**Table of minimum direct gap and density for crystals that contain silver**

The following table holds calculated values. It gives the minimum direct gap and density for 14 crystals that contain silver. The calculations used PW91 in SIESTA 5.4.2. The formula of each crystal gives its mean atomic mass. No calculation is involved in that value.

```
crystal	minimum direct gap (eV)	density (g/cm³)	mean atomic mass (u)
AgBr (rock salt)	2.6	6.24	93.89
CsAgCl2 (P-3m1)	2.8	4.26	77.92
BaAg2O2 (I4_1/amd)	1.7	6.60	77.01
InAgPt3O8 (R3m)	0.5	8.98	71.99
TaAgO3 (Cmcm)	1.9	6.33	67.36
ScAgPt3O8 (R3m)	1.1	8.59	66.62
AlAgPt3O8 (R3m)	1.0	8.87	65.24
Rb4AgCl5 (Immm)	2.9	3.19	62.70
AgP2 (P2_1/c)	0.7	4.85	56.61
KAgCl2 (P-3m1)	2.8	3.42	54.47
K4AgCl5 (Immm)	3.0	2.50	44.15
YTi2AgO6 (Pmn2_1)	1.6	5.59	38.85
Na4AgCl5 (Immm)	3.1	2.76	37.71
Li4AgCl5 (Immm)	3.7	2.84	31.29
```

Crystals with a higher density mostly have a smaller minimum direct gap. Compare BaAg2O2 with AgP2. The density is higher for BaAg2O2 (6.60 g/cm³ against 4.85 g/cm³). The minimum direct gap is larger for BaAg2O2 (1.7 eV against 0.7 eV). This runs against the tendency. The minimum direct gap ranges from 0.5 eV for InAgPt3O8 to 3.7 eV for Li4AgCl5.